# Density, mean nearest-neighbour distance, bulk modulus and Poisson's ratio of crystals of space group C2 that contain oxygen

The table below lists the density, mean nearest-neighbour distance, bulk modulus and Poisson's ratio of 11 crystals of space group C2 that contain oxygen. All values were calculated with SevenNet-l3i5 in SevenNet.

| crystal | density (g/cm³) | mean nearest-neighbour distance (Å) | bulk modulus (GPa) | Poisson's ratio |
|---|---|---|---|---|
| Ti2GeO6 | 2.65 | 1.78 | 15.36 | 0.1089 |
| SiC3O8 | 2.92 | 1.39 | 75.06 | 0.1272 |
| Al3SbAs2O12 | 3.34 | 1.74 | 27.80 | 0.2029 |
| Mg3ZnGe4O12 | 4.53 | 1.82 | 109.54 | 0.2704 |
| Au2AsPO8 | 5.47 | 1.71 | 25.90 | 0.2758 |
| Y2TaNbO8 | 6.31 | 1.98 | 138.36 | 0.3118 |
| La2TaNbO8 | 6.64 | 2.00 | 110.60 | 0.3165 |
| YInSi2O7 | 4.36 | 1.75 | 138.30 | 0.3177 |
| Sc2TaNbO8 | 5.97 | 1.95 | 141.20 | 0.3385 |
| LaLuNb2O8 | 6.57 | 1.98 | 121.42 | 0.3421 |
| Sc4Se2SO3 | 4.08 | 2.26 | 97.08 | 0.3704 |

Of all the crystals in the table, Sc4Se2SO3 has the highest Poisson's ratio, at 0.3704, and Ti2GeO6 has the lowest Poisson's ratio, at 0.1089. There is a tendency in the table: where the mean nearest-neighbour distance is larger, the Poisson's ratio is usually higher as well. It is a tendency, not a strict law, so some crystals may not follow it. One exception is given by Ti2GeO6 and Au2AsPO8, with values of mean nearest-neighbour distance of 1.78 Å and 1.71 Å and values of Poisson's ratio of 0.1089 and 0.2758. Here the crystal with the larger mean nearest-neighbour distance, Ti2GeO6, has the lower Poisson's ratio. A second exception appears when we compare Mg3ZnGe4O12 with YInSi2O7. The mean nearest-neighbour distance of Mg3ZnGe4O12 is 1.82 Å, against 1.75 Å for YInSi2O7, yet its Poisson's ratio of 0.2704 is lower than the 0.3177 of YInSi2O7. It helps to compare groups. Among the 4 crystals that contain niobium, the Poisson's ratio averages 0.3272, whereas the remaining crystals average 0.2390. Consider the series Sc2TaNbO8 0.3385, Y2TaNbO8 0.3118, La2TaNbO8 0.3165. Only one element changes here, each time to the next one down the same group. The Poisson's ratio does not move steadily in one direction along the series. For Al3SbAs2O12 the mean nearest-neighbour distance is 1.74 Å, and for YInSi2O7 it is 1.75 Å, which is very close. The Poisson's ratio of the two is not close at all: 0.2029 compared with 0.3177.